### A table of crystals of space group R-3m with their effective hole masses

Let us work through a set of 8 crystals of space group R-3m. Their effective hole masses were calculated with the unnamed plane-wave code at the r2SCAN level and are listed below. Before these calculations, the crystal structures had been relaxed with PBE. Unlike the other columns, the mean atomic mass was not calculated with the method above but worked out from the formula.

```
crystal      hole mass (mₑ)  mean atomic mass (u)
AuAsO2                1.368                 75.97
Cs4TaBiCl12           3.258                 74.83
ScAuO2                0.436                 68.48
ScInN2                0.433                 46.95
Ca3Zn2O5              0.935                 33.10
Mg4SnO5               1.548                 29.59
Mg4Zn3O7              1.314                 28.95
Mg4ZnO5               1.223                 24.26
```

The effective hole mass and the mean atomic mass do not seem to follow each other here in any clear way. A useful pair to look at is ScAuO2 and ScInN2. With an effective hole mass of 0.436 mₑ and 0.433 mₑ they are close, yet the mean atomic mass is 68.48 u for ScAuO2 and 46.95 u for ScInN2.